Values of Fermi velocity and mean nearest-neighbour distance for 11 crystals of space group P4/mmm follow. They were calculated with r2SCAN+rVV10 in VASP.

| crystal | mean Fermi velocity (×10⁵ m/s) | mean nearest-neighbour distance (Å) |
|---|---|---|
| FeNi | 5.37 | 2.4992 |
| TaCo2Ir | 3.51 | 2.6213 |
| MnAl | 5.10 | 2.6286 |
| CuIr | 3.51 | 2.6288 |
| MnGa | 5.49 | 2.6574 |
| TiRh | 3.73 | 2.6849 |
| RuMo | 6.27 | 2.7300 |
| NbWMo2 | 7.63 | 2.7588 |
| YAlAs2 | 6.10 | 2.7937 |
| InCuAu2 | 12.54 | 2.8397 |
| InAu2Pd | 7.39 | 2.8807 |

On the whole, the Fermi velocity is higher where the mean nearest-neighbour distance is larger. The trend does not hold for CuIr and FeNi. CuIr has the larger mean nearest-neighbour distance, 2.6288 Å against 2.4992 Å, but its Fermi velocity is lower, 3.51 ×10⁵ m/s against 5.37 ×10⁵ m/s. InAu2Pd has the largest mean nearest-neighbour distance (2.8807 Å), FeNi the smallest mean nearest-neighbour distance (2.4992 Å).